## Calculated Young's modulus, longitudinal speed of sound and Debye temperature for crystals of space group Pm-3m

For 15 crystals of space group Pm-3m we calculated the Young's modulus, longitudinal speed of sound and Debye temperature with PBE in GPAW 26.7.0, and the table collects the results. The mean atomic mass is not a calculated result. It follows directly from the formula.

| crystal | Young's modulus (GPa) | longitudinal speed of sound (km/s) | mean atomic mass (u) | elastic Debye temperature (K) |
|---|---|---|---|---|
| ScAl3N4 | 438.83 | 10.898 | 22.74 | 1056.02 |
| SrB6 | 265.71 | 9.290 | 21.78 | 851.82 |
| Mg8Si3Sn | 91.07 | 6.446 | 33.12 | 458.79 |
| Sc3AlSi | 99.74 | 6.716 | 37.99 | 450.65 |
| LuTi3H8 | 104.77 | 5.563 | 27.22 | 437.28 |
| Lu3TiH8 | 158.30 | 4.711 | 48.40 | 429.38 |
| Sc3AlGe | 94.55 | 6.013 | 46.90 | 395.60 |
| Ge4TeS3 | 107.39 | 4.942 | 64.29 | 357.17 |
| Ti3TlN | 104.78 | 5.041 | 72.40 | 295.97 |
| Na4BrCl3 | 33.58 | 4.116 | 34.78 | 270.66 |
| Na4Br3Cl | 29.58 | 3.530 | 45.89 | 224.32 |
| CsK3Cl4 | 20.57 | 3.394 | 49.00 | 189.34 |
| Pb4Te3S | 60.63 | 3.073 | 155.46 | 182.08 |
| BaPb3Te4 | 48.20 | 2.943 | 158.67 | 162.77 |
| K4I3Cl | 16.03 | 2.702 | 71.57 | 142.81 |

Roughly speaking, the crystals that have the higher longitudinal speed of sound are also the ones with the higher Debye temperature, though there are exceptions. Ti3TlN and Lu3TiH8 go against the trend. Ti3TlN has the higher longitudinal speed of sound of the two (5.041 km/s versus 4.711 km/s), but its Debye temperature of 295.97 K is lower than the 429.38 K we get for Lu3TiH8. Group the crystals into those that contain aluminium, 3 of them, and the others. The mean Debye temperature is 634.09 K for the first group and 333.53 K for the second.